The table lists the formation energy, elastic constant C12 and density of 14 crystals that contain silver, all calculated with MACE-MPA-0 in MACE 0.3.16.

| crystal | structure | formation energy (eV/atom) | C12 (GPa) | density (g/cm³) |
|---|---|---|---|---|
| LiTaNbAgO6 | R3 | −2.39 | 61.88 | 6.7 |
| CoAg3 | P-6m2 | 0.27 | 96.09 | 9.7 |
| Ag2WSnS6 | R3 | −0.17 | 41.33 | 5.5 |
| GaAgHg2Te4 | I-42m | −0.25 | 29.72 | 6.5 |
| Rb2AgI3 | P-3m1 | −1.15 | 21.18 | 4.3 |
| Ag2PtSn | F-43m | −0.14 | 103.99 | 12.0 |
| NiCuAgSn | R3m | 0.04 | 99.76 | 9.3 |
| InNi2Ag | F-43m | 0.11 | 123.52 | 9.4 |
| Al7GaAg4 | R3m | 0.01 | 58.09 | 5.0 |
| KAgIBr | R3m | −1.04 | 45.21 | 4.4 |
| Co4AgRh | P-6 | 0.25 | 116.26 | 9.6 |
| AgAu2Sn | F-43m | −0.03 | 89.00 | 13.1 |
| La2AgIrSb2 | R3m | −0.77 | 50.69 | 8.2 |
| In2AgAu2 | P-3m1 | −0.17 | 61.67 | 11.0 |

Among these crystals, Rb2AgI3 has the lowest elastic constant C12, 21.18 GPa, and InNi2Ag the highest, 123.52 GPa. On the whole, the elastic constant C12 is higher where the formation energy is higher, although the rule is not strict. Ag2WSnS6 and LiTaNbAgO6 provide a counterexample. The formation energy of Ag2WSnS6 is higher (−0.17 eV/atom against −2.39 eV/atom), but the elastic constant C12 of Ag2WSnS6 is lower (41.33 GPa against 61.88 GPa).